Please find below the mean nearest-neighbour distance and density of 15 crystals of space group P3m1, which I calculated with PBEsol in VASP 6.6.1.

| crystal | mean nearest-neighbour distance (Å) | density (g/cm³) |
|---|---|---|
| MgZn2Cd3Te6 | 2.7252 | 5.443 |
| Zn4Hg2Te3Se3 | 2.5394 | 6.515 |
| Mg4TeSeS2 | 2.5058 | 2.957 |
| CoCuRu | 2.4893 | 10.378 |
| Ni2CuPt | 2.4809 | 12.850 |
| Al2Ga4SbAs5 | 2.4740 | 4.831 |
| MnZnSe2 | 2.4651 | 4.909 |
| SiPbP2 | 2.3498 | 4.727 |
| In2BP3 | 2.2584 | 4.481 |
| Zr4Hf2CO5 | 2.2464 | 9.552 |
| Ga3In3Sb2N4 | 2.2398 | 6.658 |
| VGe2B | 2.2057 | 5.838 |
| BeGeP2 | 2.1987 | 3.453 |
| HfC | 2.1451 | 10.292 |
| AlIn3AsN3 | 2.1243 | 6.099 |

There is no evident connection between the density and the mean nearest-neighbour distance among these crystals.